## A comparison of density of states near the Fermi level and mean nearest-neighbour distance among films that contain yttrium

Using PBEsol calculations run in Quantum ESPRESSO 7.5, the density of states near the Fermi level and mean nearest-neighbour distance were determined for 17 films that contain yttrium. The results are shown below.

| crystal | crystal structure | film | DOS within 0.2 eV of the Fermi level (states/eV per atom) | mean nearest-neighbour distance (Å) |
|---|---|---|---|---|
| YNi2B2C(100) | I4/mmm | 5.3 Å | 0.504 | 1.82 |
| YSc2N3(10-10) | P-3m1 | 5.6 Å | 0.457 | 2.02 |
| Y2C(11-20) | R-3m | 5.3 Å | 1.173 | 2.30 |
| YAl3Ni(010) | Pnma | 8.0 Å | 0.587 | 2.50 |
| YS(001) | – | 11 Å, Y at the surface | 0.509 | 2.69 |
| Ca3Y2Si5(100) | – | 11 Å, Y at the surface | 0.720 | 2.71 |
| CaYSi2(001) | – | 8 Å, Y at the surface | 0.484 | 2.73 |
| La3YSi4(001) | – | 12 Å, Y at the surface | 0.932 | 2.75 |
| Y3AuPt(100) | – | 8 Å, Pt at the surface | 1.064 | 2.83 |
| Y3Si2I(11-20) | P-3m1 | 6.2 Å | 0.942 | 2.84 |
| YMgAu2(110) | – | 9 Å, Y at the surface | 0.559 | 2.84 |
| YAuPb(110) | half-Heusler | 7.1 Å | 0.945 | 2.90 |
| Y3Au2(100) | – | 8 Å, Au at the surface | 1.164 | 2.90 |
| Y2In(10-10) | P6_3/mmc | 9.2 Å | 0.964 | 3.09 |
| YHf(0001) | – | 11 Å, Hf at the surface | 2.129 | 3.16 |
| La2Y(10-10) | – | 10 Å, Y at the surface | 2.022 | 3.46 |
| LaY(11-20) | WC type | 7.2 Å | 1.645 | 3.47 |

Sorting the crystals by mean nearest-neighbour distance reveals a general tendency for the density of states near the Fermi level to be higher where the mean nearest-neighbour distance is larger. The trend does not hold for every pair. For YMgAu2(110) the mean nearest-neighbour distance is 2.84 Å, larger than the 2.30 Å of Y2C(11-20), but the density of states near the Fermi level of YMgAu2(110) is 0.559 states/eV per atom, which is lower than the 1.173 states/eV per atom found for Y2C(11-20). Averaged over the 3 crystals that contain lanthanum, the density of states near the Fermi level is 1.533 states/eV per atom, compared with 0.871 states/eV per atom for the others.